A comparison of surface energy and maximum atomic spin moment for films with (100) faces

In the following table I have gathered the surface energy and maximum atomic spin moment of 15 films with (100) faces, which were obtained from PBE calculations carried out in the unnamed plane-wave code.

| crystal | crystal structure | film | surface energy (J/m²) | max. spin moment of an atom (μB) |
|---|---|---|---|---|
| Ni3Pt(100) | C2/m | 4.2 Å | 1.78 | 0.8 |
| Co2Cu(100) | I4/mmm | 5.1 Å | 2.03 | 1.9 |
| CoCu(100) | C2/m | 16.4 Å | 1.71 | 1.7 |
| CsVAs2Te7(100) | C2 | 15.9 Å | 0.15 | 1.5 |
| Mn2AlB2(100) | Cmmm | 5.8 Å | 3.13 | 2.6 |
| AlFe6AsN2(100) | I-42m | 5.2 Å | 1.59 | 2.0 |
| GdPd2P2(100) | I4/mmm | 8.2 Å | 1.13 | 6.9 |
| VCrPt4(100) | C2/m | 16.8 Å | 1.99 | 3.0 |
| Sr2NiMoO6(100) | I4/m | 8.4 Å | 0.89 | 1.1 |
| Mn2AlSb(100) | P2_1 | 14.8 Å | 0.85 | 3.3 |
| Fe2Co5(100) | C2/m | 3.9 Å | 2.67 | 2.8 |
| CoPd(100) | C2/m | 8.7 Å | 1.54 | 2.0 |
| GaCoAgO3(100) | Pmn2_1 | 4.0 Å | 0.39 | 2.3 |
| GdPdRuSi2(100) | I-4m2 | 8.2 Å | 1.74 | 6.9 |
| MgCoO2(100) | Pmn2_1 | 4.9 Å | 0.90 | 2.4 |

Comparing the surface energy with the maximum atomic spin moment, no clear relation between the two can be seen for these crystals. If the table is split into the 3 crystals that contain palladium and the others, the mean maximum atomic spin moment is 5.3 μB for the first group and 2.1 μB for the second.